**Data set: surface energy, electron affinity, minimum direct gap and ionisation energy of films that contain indium**

Here we report the surface energy, electron affinity, minimum direct gap and ionisation energy for 16 films that contain indium, all calculated with PBEsol using GPAW 26.7.0.

| crystal | crystal structure | film | surface energy (J/m²) | electron affinity (eV) | minimum direct gap (eV) | ionisation energy (eV) |
|---|---|---|---|---|---|---|
| CsInO2(11-20) | P6_3/mmc | 3.4 Å | 0.241 | 2.033 | 2.353 | 4.39 |
| YSc2InN4(100) | I-4m2 | 6.9 Å | 1.100 | 2.890 | 0.880 | 3.77 |
| GaInAs2(11-20) | R3m | 4.2 Å | 0.480 | 3.652 | 1.719 | 5.21 |
| Ga2InAs3(100) | Imm2 | 4.1 Å | 0.516 | 3.673 | 1.673 | 5.20 |
| AlIn2As3(11-20) | P3m1 | 4.2 Å | 0.506 | 3.681 | 1.774 | 5.30 |
| NaInSe2(11-20) | R-3m | 5.9 Å | 0.488 | 3.735 | 0.960 | 4.69 |
| ScInO3(001) | C2/m | 6.6 Å | 0.759 | 3.868 | 2.922 | 6.54 |
| InSb(10-10) | wurtzite | 8.0 Å | 0.378 | 3.942 | 0.738 | 4.61 |
| AlGaInSb3(11-20) | P3m1 | 8.9 Å | 0.499 | 4.021 | 1.084 | 4.71 |
| AlGaInAs3(100) | Imm2 | 8.2 Å | 0.664 | 4.104 | 1.124 | 5.02 |
| InBP2(11-20) | P3m1 | 7.2 Å | 0.177 | 4.314 | 0.883 | 4.85 |
| AlInSbP(11-20) | R3m | 10.7 Å | 0.627 | 4.319 | 0.852 | 5.02 |
| AlIn2Sb2N(11-20) | P3m1 | 8.3 Å | 0.211 | 4.543 | 0.338 | 4.78 |
| In6Sb2AsP3(010) | Cm | 6.5 Å | 0.548 | 4.582 | 0.718 | 5.02 |
| Al2In3As5(100) | Imm2 | 6.3 Å | 0.680 | 4.738 | 0.633 | 5.18 |
| InN(11-20) | wurtzite | 5.3 Å | 1.499 | 4.877 | 0.419 | 5.30 |

AlIn2Sb2N(11-20) shows the smallest minimum direct gap (0.338 eV), while ScInO3(001) shows the largest (2.922 eV). The data show a tendency for the electron affinity to fall as the minimum direct gap rises, so crystals with a larger minimum direct gap mostly show a smaller electron affinity.

The tendency does not hold for ScInO3(001) and YSc2InN4(100). Although ScInO3(001) has a larger minimum direct gap (2.922 eV, against 0.880 eV for YSc2InN4(100)), its electron affinity of 3.868 eV is larger than the 2.890 eV of YSc2InN4(100). YSc2InN4(100) and InBP2(11-20) match closely in minimum direct gap (0.880 eV against 0.883 eV) and still differ clearly in electron affinity (2.890 eV against 4.314 eV). The mean minimum direct gap is 0.546 eV among the 3 crystals that contain nitrogen and 1.341 eV among the others.